The calculations used PBE as implemented in VASP. They were carried out for 16 crystals with the Heusler structure. The table gives the resulting elastic constant C44, lattice parameter a and density. PBE usually gives volumes slightly larger than measured. Densities are therefore slightly too low.

| crystal | C44 (GPa) | a (Å) | density (g/cm³) |
|---|---|---|---|
| MnFe2Si | 170.22 | 5.58 | 7.4 |
| Al2RhRu | 115.98 | 6.00 | 8.0 |
| Ta2OsMo | 112.53 | 6.41 | 16.4 |
| Zn2RhRu | 110.96 | 6.05 | 10.0 |
| AlNi2W | 106.24 | 5.90 | 10.6 |
| AlNi2Mo | 99.59 | 5.91 | 7.7 |
| Al2CuRh | 95.41 | 6.00 | 6.8 |
| Ti2PtMo | 75.42 | 6.28 | 10.4 |
| LiMgPd2 | 49.62 | 6.19 | 6.8 |
| Li2AlAg | 49.11 | 6.27 | 4.0 |
| LiMg2Ag | 42.47 | 6.68 | 3.6 |
| LiGa2Ag | 32.67 | 6.45 | 6.3 |
| Li2LaAl | 26.25 | 6.98 | 3.5 |
| CdAg2Ge | 13.04 | 6.77 | 8.6 |
| ZnAg2Ge | 12.73 | 6.56 | 8.3 |
| AgAuPb2 | 12.00 | 7.32 | 12.2 |

No crystal in the table exceeds the elastic constant C44 of MnFe2Si, which is 170.22 GPa. None falls below that of AgAuPb2, which is 12.00 GPa. Where the elastic constant C44 is higher, the lattice parameter a is mostly smaller.

Ta2OsMo does not fit this pattern when set beside Al2CuRh. Its elastic constant C44 is higher, 112.53 GPa against 95.41 GPa. Its lattice parameter a is larger, 6.41 Å against 6.00 Å. A further exception involves Al2RhRu and AlNi2W. The elastic constant C44 is 115.98 GPa for Al2RhRu and 106.24 GPa for AlNi2W. So Al2RhRu has the higher elastic constant C44. Its lattice parameter a of 6.00 Å is nevertheless larger than the 5.90 Å of AlNi2W. The mean elastic constant C44 is 27.00 GPa for the 6 crystals that contain silver. For the rest it is 96.22 GPa.